# Crystals that contain oxygen: minimum optical phonon frequency and elastic constant C33

Below are the minimum optical phonon frequency and elastic constant C33 of 10 crystals that contain oxygen, as calculated using SevenNet-0 in SevenNet.

```
crystal,min. optical phonon at Γ (cm⁻¹),C33 (GPa)
Sc2FeBiO6 (R3),105,188.11
MgZn5O6 (R3),101,200.74
LiSnO3 (P4mm),95,205.73
Ba2ZnB6O12 (R-3),85,64.85
Li2NbBiO6 (R-3),80,158.54
FeRuBi2O6 (R3),76,92.65
AlGaCu2O4 (P-3m1),51,507.82
LiMg2Cd3O8 (R3m),46,108.99
Ba2NbBiO6 (P4/mmm),-211,191.27
WMoO6 (P4/mmm),-230,552.30
```

At the top of the range for minimum optical phonon frequency is Sc2FeBiO6, with 105 cm⁻¹. At the bottom is WMoO6, with -230 cm⁻¹. For this set of crystals, knowing the minimum optical phonon frequency gives little guide to the elastic constant C33. A negative figure in the phonon frequency column marks an imaginary frequency. It follows that the structure is not stable in its present form.